# A table of outward shift of the neighbours and maximum shift of a host atom for zinc vacancies in crystals that contain oxygen

The table lists the outward shift of the neighbours and maximum shift of a host atom of 19 zinc vacancies in crystals that contain oxygen, calculated with PBEsol in VASP 6.6.1.

```
crystal,crystal structure,defect,mean outward shift of neighbours (Å),max. shift of a host atom (Å)
ZnBe3O4,I-42m,"Zn vacancy, +0.5% biaxial strain in the (001) plane, cell of 39 atoms",0.034,0.1
Ba2ZnMoO6,Fm-3m,"Zn vacancy, cell of 39 atoms",0.053,0.1
Zn2Al3GaO8,R-3m,"Zn vacancy, cell of 27 atoms",0.086,0.1
ZnGa2O4,spinel,"Zn vacancy, cell of 27 atoms",0.105,0.1
Mg2ZnCdO4,R-3m,"Zn vacancy, cell of 31 atoms",0.103,0.1
ZnGeO3,R3c,"Zn vacancy, cell of 39 atoms",0.075,0.1
Mg3ZnO4,Pm-3m,"Zn vacancy, cell of 31 atoms",0.140,0.1
Zn4SiGeO8,I-4,"Zn vacancy, cell of 27 atoms",0.089,0.1
MgZnSiO4,Imma,"Zn vacancy, cell of 27 atoms",0.079,0.2
Mg3Zn3Se5O,R3,"Zn vacancy (site 1 of 3), cell of 23 atoms",-0.147,0.2
Mg3Zn4O7,R3m,"Zn vacancy (site 1 of 4), cell of 41 atoms",0.257,0.3
MgZn2O3,Pmm2,"Zn vacancy (site 1 of 3), cell of 23 atoms",0.223,0.3
MgZn5O6,Cm,"Zn vacancy (site 5 of 5), cell of 35 atoms",0.218,0.3
Zn3AlInO6,R3m,"Zn vacancy (site 2 of 3), cell of 32 atoms",0.255,0.3
MgZn4CdO6,P3m1,"Zn vacancy (site 3 of 4), cell of 35 atoms",0.309,0.3
MgZn3O4,P3m1,"Zn vacancy (site 1 of 3), cell of 31 atoms",0.188,0.3
ZnCuO2,Pmma,"Zn vacancy, cell of 31 atoms",0.129,0.4
Zn2CdO3,P6_3mc,"Zn vacancy (site 2 of 2), cell of 35 atoms",0.339,0.4
Zn5CdO6,R3,"Zn vacancy (site 3 of 3), cell of 23 atoms",0.247,0.5
```

Ordered by outward shift of the neighbours, the crystals fall roughly into the same order of maximum shift of a host atom. One departure from this trend concerns the Zn vacancy in Zn2Al3GaO8 and the Zn vacancy in Mg3Zn3Se5O. Although the outward shift of the neighbours of the Zn vacancy in Zn2Al3GaO8 is larger (0.086 Å versus -0.147 Å), its maximum shift of a host atom is smaller (0.1 Å versus 0.2 Å). Of the crystals listed, 4 contain cadmium. Their outward shift of the neighbours averages 0.249 Å, that of the others 0.119 Å.